**The density and volume per atom of some crystals of space group Pm-3m that contain cobalt**

The table lists the density and volume per atom of 7 crystals of space group Pm-3m that contain cobalt. All values were calculated with PBE in the unnamed plane-wave code.

```
crystal   density (g/cm³)  volume per atom (Å³)
Na3CoMo               1.9                  39.9
Sc3CoAs               3.7                  24.3
LiCo3Pt               6.6                  19.0
Al4Co                 3.0                  18.3
CoNi3Si8              4.8                  13.2
Co4F                  6.9                  12.2
CdCo3B                8.5                  11.8
```

There is a trend in the table. Crystals with a larger volume per atom tend to have a lower density. Sc3CoAs and Al4Co go against this trend. The volume per atom of Sc3CoAs is larger (24.3 Å³ against 18.3 Å³). But its density is higher (3.7 g/cm³ against 3.0 g/cm³). Sc3CoAs is denser than Al4Co even with its larger volume per atom. This comes from the heavier atoms of Sc3CoAs. Their mean mass is 54 u, while for Al4Co it is 33 u. Na3CoMo has the largest volume per atom in the table, at 39.9 Å³. CdCo3B has the smallest volume per atom, at 11.8 Å³.